The following table gives calculated values for the surface energy, work function and mean nearest-neighbour distance of 12 films with (10-10) faces. All values come from LDA calculations performed in the unnamed plane-wave code.

```
crystal        crystal structure    film  surface energy (J/m²)  work function (eV)  mean nearest-neighbour distance (Å)
BaMg2(10-10)            P6_3/mmc   5.6 Å                  0.560                2.68                                3.219
TiS(10-10)             NiAs type  13.8 Å                  1.494                4.26                                2.386
WN(10-10)               wurtzite   7.5 Å                  1.784                4.65                                1.955
Pd2Si(10-10)               P-62m  22.2 Å                  1.873                5.06                                2.412
TaGeC2(10-10)             P6_3mc  14.1 Å                  1.887                5.00                                1.974
NbSiC2(10-10)             P6_3mc   5.5 Å                  1.887                4.18                                1.871
Nb2CN(10-10)                R-3m   3.6 Å                  2.841                3.77                                2.048
TaN(10-10)                 P-62m  11.9 Å                  3.174                4.61                                2.061
TiFe2(10-10)            P6_3/mmc  11.9 Å                  3.237                4.35                                2.379
WMo2(10-10)            CdI2 type  15.3 Å                  3.457                4.38                                2.610
YTaC2(10-10)                R-3m   4.7 Å                  3.727                4.17                                2.109
CoRe3(10-10)            P6_3/mmc   4.6 Å                  3.751                5.00                                2.521
```

Within this set, the surface energy does not follow the work function in any recognizable way. WN(10-10) and TaN(10-10) have nearly the same work function, 4.65 eV and 4.61 eV, yet their surface energies differ clearly, at 1.784 J/m² and 3.174 J/m². The surface energy is highest for CoRe3(10-10), with 3.751 J/m², and lowest for BaMg2(10-10), with 0.560 J/m².